Calculated minimum direct gaps for crystals of four elements

For 15 crystals of four elements, the table gives minimum direct gaps. Everything in it was computed with revPBE in PySCF. The atomic positions and cells were relaxed with PBE first, and the calculations here were run on those structures. The mean atomic mass doesn't come out of the calculations at all. It is fixed by the formula.

| crystal | minimum direct gap (eV) | mean atomic mass (u) |
|---|---|---|
| ZrTiPb2O6 (P4/mmm) | 1.625 | 65 |
| Ba2NbInO6 (P4/mmm) | 1.453 | 58 |
| Sr2ZrTiO6 (P4/mmm) | 2.144 | 41 |
| BaSrZr2O6 (P4/mmm) | 3.530 | 50 |
| Sr2TiSnO6 (P4/mmm) | 2.302 | 44 |
| LiTi2BiO6 (Pmm2) | 3.135 | 41 |
| Y3Sc4AlN8 (Pm) | 0.306 | 37 |
| TiGe2SnO6 (P4/mmm) | 1.875 | 41 |
| Ca4TeCI2 (C2/m) | 1.146 | 69 |
| Ba2TiSnO6 (Pmm2) | 1.978 | 54 |
| BaZr2PbO6 (P4/mmm) | 3.429 | 62 |
| Ba2TiSnO6 (P4/mmm) | 1.749 | 54 |
| TiSnPb2O6 (P4/mmm) | 1.772 | 68 |
| Ba2ZrTiO6 (P4/mmm) | 2.015 | 51 |
| Al2GaInN4 (P3m1) | 1.258 | 37 |

The minimum direct gap ranges from 0.306 eV for Y3Sc4AlN8 up to 3.530 eV for BaSrZr2O6. Comparing the mean atomic mass with the minimum direct gap across the table, there is no clear pattern. A similar mean atomic mass doesn't mean a similar minimum direct gap here. BaSrZr2O6 and Ba2ZrTiO6 have 50 u and 51 u, but 3.530 eV and 2.015 eV.